### Calculated elastic constant C44 and density of crystals that contain oxygen

The table below lists the elastic constant C44 and density of 11 crystals that contain oxygen, all calculated with r2SCAN in the unnamed code.

```
crystal             C44 (GPa)  density (g/cm³)
Lu3GaO6 (R-3)           68.81              9.0
MgBi2O6 (P4_2/mnm)      69.64              7.8
ZrHfGe2O8 (I-4)         82.48              7.2
YCd4AsO4 (P4/mmm)       33.45              6.7
Zn6SnO8 (Fm-3m)         83.93              6.6
AlInO3 (R-3c)           98.47              6.4
ZnGeO3 (R-3)            30.45              6.3
SrCeO3 (P3m1)           58.92              6.0
Ga2MoO6 (P4_2/mnm)     102.04              5.9
AlGaO3 (R3c)           116.32              5.3
SnO2 (I-42d)             4.50              3.7
```

The density is highest for Lu3GaO6, at 9.0 g/cm³, and lowest for SnO2, at 3.7 g/cm³. The density and the elastic constant C44 do not appear to be related in any clear way for these crystals. Compare AlInO3 and ZnGeO3: their density is almost the same (6.4 g/cm³ and 6.3 g/cm³), but their elastic constant C44 clearly differs, 98.47 GPa against 30.45 GPa.